Computed lattice parameter a and band gap across crystals of space group P-6m2 that contain sulfur

Calculated with PBE+D4 in CP2K, the lattice parameter a and band gap of 6 crystals of space group P-6m2 that contain sulfur are collected in the table below.

| crystal | a (Å) | band gap (eV) |
|---|---|---|
| Al2SeS | 3.6370 | 1.2 |
| La2Se2S | 4.6040 | 1.0 |
| Ga2SeS | 3.6757 | 1.0 |
| GaTlS2 | 3.7781 | 0.2 |
| In2SeS | 3.9627 | 0.4 |
| Mg3ZnS4 | 4.2060 | 1.6 |

In this set, knowing the band gap of a crystal says little about its lattice parameter a. Lattice parameter a ranges from 3.6370 Å for Al2SeS up to 4.6040 Å for La2Se2S.